## Degree of spin polarisation near the Fermi level and formation energy across crystals that contain palladium

This table covers 7 crystals that contain palladium. It shows degree of spin polarisation near the Fermi level and formation energy. These were computed with WC, using SIESTA.

| crystal | degree of spin polarisation (%) | formation energy (eV/atom) |
|---|---|---|
| Ni3Pd (Cu3Au type) | 81 | 0.043 |
| CoPd (P4/mmm) | 78 | 0.100 |
| MnFeCo3Pd3 (R-3m) | 59 | 0.050 |
| Fe2Co2Ni3Pd (Pmm2) | 59 | -0.040 |
| FePd3 (Pmmm) | 48 | -0.089 |
| Mn2Co2Ni3Pd (Pmm2) | 12 | -0.020 |
| Co2Ni3PdRu2 (Pmm2) | 10 | 0.196 |

The highest degree of spin polarisation near the Fermi level in the table belongs to Ni3Pd. The lowest belongs to Co2Ni3PdRu2. In this table, formation energy and degree of spin polarisation near the Fermi level show no clear relation.

Not all of these crystals need to exist in practice. Calculations like these do not settle that, and some are only on paper.